# Calculated values of Young's modulus and effective hole mass: crystals of space group Fm-3m

This entry collects Young's modulus and effective hole mass for 7 crystals of space group Fm-3m. The values come from PBE calculations carried out in Quantum ESPRESSO 7.5.

| crystal | Young's modulus (GPa) | hole mass (mₑ) |
|---|---|---|
| Cs2CaHgF6 | 46.92 | 1.7 |
| BaSrHf2O6 | 246.56 | 1.3 |
| Tl2SiF6 | 13.27 | 1.2 |
| Ba2NbAlO6 | 232.20 | 1.2 |
| Sr2TiPbO6 | 174.58 | 1.2 |
| Li3Sb | 61.60 | 0.3 |
| Li3Bi | 51.43 | 0.2 |

The Young's modulus and the effective hole mass do not appear to be related in any consistent way here. The largest effective hole mass here belongs to Cs2CaHgF6 (1.7 mₑ), and the smallest to Li3Bi (0.2 mₑ).